# A table of reflectance at 589 nm and band gap for crystals that contain oxygen

We calculated the reflectance at 589 nm and band gap of 6 crystals that contain oxygen with MS1 in VASP, and the results are listed below. Before these calculations, all structures were relaxed with HSE06.

```
crystal	reflectance at 589 nm (%)	band gap (eV)
ZrGe2SnO6 (P4/mmm)	26.65	1.535
SiSn6O8 (F-43m)	21.25	1.568
ZrSnPb2O6 (P4/mmm)	20.14	2.617
SiPb6O8 (F-43m)	17.91	2.384
SiGe6O8 (F-43m)	14.33	2.787
Sr2ZrSnO6 (P4/mmm)	11.71	3.237
```

The band gap and the reflectance at 589 nm mostly pull in opposite directions here: a larger band gap usually comes with a lower reflectance at 589 nm. ZrSnPb2O6 goes against this: its band gap is larger than that of SiPb6O8 (2.617 eV against 2.384 eV), yet its reflectance at 589 nm is higher (20.14 % against 17.91 %). Swapping one element for the next heavier one in its group does not change the band gap consistently, as this series shows: SiGe6O8 2.787 eV, SiSn6O8 1.568 eV, SiPb6O8 2.384 eV. No crystal here goes above the band gap of Sr2ZrSnO6, which is 3.237 eV, or below that of ZrGe2SnO6, which is 1.535 eV. A calculation of this kind cannot tell us whether a crystal can be made, and some of the crystals listed here exist only on paper.